Using GPAW and PBEsol, we calculated the electron affinity and mean nearest-neighbour distance of 14 films with (11-20) faces, and the table that follows lists them for each crystal.

```
crystal,crystal structure,film,electron affinity (eV),mean nearest-neighbour distance (Å)
Zn2TeS(11-20),P3m1,6.1 Å,3.54,2.35
GaP(11-20),wurtzite,9.7 Å,3.99,2.35
AgBiS2(11-20),R-3m,4.1 Å,3.21,2.39
AlTlAsP(11-20),P3m1,8.2 Å,4.17,2.43
GaAlAs2(11-20),P3m1,12.0 Å,4.12,2.44
Mg2Zn2TeSe3(11-20),–,"8 Å, Te at the surface",3.61,2.45
AlCdAsSe(11-20),R3m,6.2 Å,4.43,2.46
GeSnPCl(11-20),R3m,5.9 Å,4.50,2.48
Al3BiSbAs(11-20),P3m1,8.6 Å,4.18,2.57
Mg2AsI(11-20),R3m,11.0 Å,3.75,2.59
In2SbP(11-20),R3m,8.8 Å,3.95,2.60
SnPbSe2(11-20),R-3m,4.3 Å,3.48,2.75
SnPbTeSe(11-20),R3m,8.7 Å,3.90,2.84
BiSb(11-20),R3m,6.7 Å,4.37,2.86
```

If you compare the mean nearest-neighbour distance with the electron affinity, you will not find a consistent pattern in this table. Mg2Zn2TeSe3(11-20) and AlCdAsSe(11-20) have nearly equal mean nearest-neighbour distances, 2.45 Å and 2.46 Å, yet quite different electron affinities, 3.61 eV and 4.43 eV.